Crystals of space group P3m1 compared by mean nearest-neighbour distance and density

For 14 crystals of space group P3m1, the following table gives the mean nearest-neighbour distance and density as calculated with PET-OMAD-S in UPET. The mean atomic mass is not a result of the calculations. It follows directly from the formula.

```
crystal,mean nearest-neighbour distance (Å),density (g/cm³),mean atomic mass (u)
Cd4Pb2Te3Se3,2.7535,5.97,123.6
Cd4Sn2Te3Se3,2.7466,5.34,108.9
Mg2HgAsP,2.6655,5.77,71.0
HgPbSeS,2.6549,6.80,129.7
AlGa5Sb6,2.6465,5.35,92.2
InCuTe2,2.6259,6.07,108.4
Zn5CdTe5Se,2.6037,5.71,96.4
Cd3HgS4,2.5265,5.55,83.3
Al3Ga3Sb5N,2.4647,4.90,76.1
Si7Sn3C2,2.2552,3.83,48.1
In3AsN2,2.2354,6.47,74.6
Zr3Hf2TiN6,2.2228,9.38,63.5
Ta3Nb5N8,2.2109,10.90,70.0
TaV2MoCN3,2.0964,9.49,54.1
```

The mean nearest-neighbour distance and the mean atomic mass mostly go up together in this table: a larger mean nearest-neighbour distance usually comes with a higher mean atomic mass. Not all crystals follow this pattern. The mean nearest-neighbour distance is larger for Mg2HgAsP (2.6655 Å) than for Zn5CdTe5Se (2.6037 Å), whereas the mean atomic mass of Mg2HgAsP (71.0 u) is lower than that of Zn5CdTe5Se (96.4 u).